Transverse speed of sound, density and mean nearest-neighbour distance across crystals of two elements

The table lists the transverse speed of sound, density and mean nearest-neighbour distance of 13 crystals of two elements, calculated with PW91 in GPAW 26.7.0. Mean atomic masses are taken from the formula and were not calculated.

```
crystal             transverse speed of sound (km/s)  mean atomic mass (u)  density (g/cm³)  mean nearest-neighbour distance (Å)
NaF (rock salt)                                3.369                  21.0              2.7                                 2.34
Li3In (Fm-3m)                                  2.185                  33.9              3.1                                 2.88
AlN (wurtzite)                                 6.163                  20.5              3.2                                 1.90
BN (wurtzite)                                 10.546                  12.4              3.5                                 1.57
SnS (rock salt)                                2.510                  75.4              5.0                                 2.92
GaN (wurtzite)                                 4.163                  41.9              5.7                                 1.99
LuAl3 (Cu3Au type)                             3.258                  64.0              5.8                                 2.96
CdO (zinc blende)                              1.691                  64.2              6.4                                 2.22
InN (wurtzite)                                 2.852                  64.4              6.7                                 2.18
HgO (wurtzite)                                 0.905                 108.3              9.7                                 2.27
YPb3 (Cu3Au type)                              0.958                 177.6             10.1                                 3.45
PtMo3 (Cu3Au type)                             2.989                 120.7             12.9                                 2.80
YPt3 (Cu3Au type)                              2.106                 168.5             16.0                                 2.92
```

The mean atomic mass tends to be lower where the transverse speed of sound is higher. Compare PtMo3 and CdO: the transverse speed of sound is 2.989 km/s against 1.691 km/s, the mean atomic mass 120.7 u against 64.2 u, so PtMo3 combines a higher transverse speed of sound with a mean atomic mass that is higher. Moving one element down its group gives BN 10.546 km/s, AlN 6.163 km/s, GaN 4.163 km/s, InN 2.852 km/s. The transverse speed of sound falls throughout. Averaged over the 4 crystals that contain nitrogen, the transverse speed of sound is 5.931 km/s. The remaining crystals average 2.219 km/s. The transverse speed of sound is highest for BN (10.546 km/s) and lowest for HgO (0.905 km/s).

With PW91, volumes usually come out slightly too large and densities slightly too small.